A table of outward shift of the neighbours, maximum shift of a host atom and defect formation energy for point defects in crystals that contain sulfur

The values in the following table, the outward shift of the neighbours, maximum shift of a host atom and defect formation energy of 15 point defects in crystals that contain sulfur, were obtained from MACE-MPA-0+D3(BJ) calculations in MACE.

| crystal | crystal structure | defect | mean outward shift of neighbours (Å) | max. shift of a host atom (Å) | defect formation energy (eV) |
|---|---|---|---|---|---|
| Sb2SeSI2 | Pmn2_1 | Sb-on-S antisite, cell of 24 atoms | 0.083 | 0.2 | 1.3 |
| TiSnS4 | P-3m1 | Ti vacancy, cell of 23 atoms | 0.057 | 0.9 | 5.3 |
| In2SeS | P-3m1 | S-on-In antisite (next to 1 In and 3 S), cell of 32 atoms | 0.056 | 0.6 | 2.2 |
| Al4Se3S | P3m1 | Se-on-S antisite, cell of 32 atoms | 0.052 | 0.1 | 0.3 |
| ZrHf2SeS5 | P3m1 | Zr-on-Hf antisite (next to 6 S), cell of 36 atoms | 0.022 | 0.0 | 0.2 |
| SnS2 | P6_3mc | Sn vacancy, cell of 23 atoms | 0.013 | 1.1 | 2.1 |
| W2SeS3 | Pmm2 | S-on-Se antisite, cell of 24 atoms | −0.006 | 0.0 | −0.6 |
| Hf3TiSe4S4 | P3m1 | S-on-Se antisite (site 1 of 4), cell of 48 atoms | −0.021 | 0.0 | −0.5 |
| W4SeS7 | P3m1 | W vacancy (site 1 of 4), cell of 47 atoms | −0.085 | 0.1 | 4.6 |
| Zn2SeS | P-4m2 | S vacancy, cell of 31 atoms | −0.104 | 0.7 | 4.0 |
| GeSn2Se4S2 | – | Ge-on-Sn antisite (next to 3 S and 3 Se), sheet, cell of 27 atoms | −0.112 | 0.1 | 0.7 |
| Cu2ZnSnS4 | I-42m | Cu-on-Sn antisite, cell of 32 atoms | −0.168 | 0.2 | 1.4 |
| In4Se3S | P3m1 | Se vacancy (site 1 of 3), cell of 31 atoms | −0.330 | 0.3 | 2.4 |
| BaS2 | C2/c | S vacancy, cell of 23 atoms | −0.548 | 0.5 | 1.0 |
| In4TeSe2S | P3m1 | In vacancy (site 3 of 4), cell of 31 atoms | −0.722 | 1.1 | 2.4 |

At 0.083 Å, the outward shift of the neighbours of the Sb-on-S antisite in Sb2SeSI2 is the largest in the table. At the other end stands the In vacancy in In4TeSe2S, whose outward shift of the neighbours of −0.722 Å is the smallest. For these crystals, there is no evident connection between the outward shift of the neighbours and the maximum shift of a host atom. The 3 crystals that contain indium have a mean outward shift of the neighbours of −0.332 Å, against −0.068 Å for the others. Each defect is neutral, and its energy assumes that atoms are exchanged with the pure elements.